Table of mean nearest-neighbour distance and bulk modulus for crystals that contain nitrogen

The unnamed code was used with PBEsol to calculate the mean nearest-neighbour distance and bulk modulus of 9 crystals that contain nitrogen. The table gives the results.

```
crystal       structure  mean nearest-neighbour distance (Å)  bulk modulus (GPa)
Sr6SiSN2         P4/mmm                                 2.71                49.5
ScHfN2             R-3m                                 2.24               244.8
GaInN2           P4/mmm                                 2.23               193.1
TaWMoN3              R3                                 2.18               380.4
ScAlInN3          P-3m1                                 2.17               212.7
ZrNbMo2N4        P4/mmm                                 2.16               323.2
Ga3In2As3N2          C2                                 2.15                90.0
Ni4N              Pm-3m                                 1.99               235.9
PNO          I2_12_12_1                                 1.58                49.4
```

Sorting by the mean nearest-neighbour distance does not sort the bulk modulus in any clear way. TaWMoN3 and Ga3In2As3N2 have nearly the same mean nearest-neighbour distance, 2.18 Å and 2.15 Å. Their bulk modulus differs clearly, 380.4 GPa against 90.0 GPa. The bulk modulus ranges from 49.4 GPa for PNO to 380.4 GPa for TaWMoN3.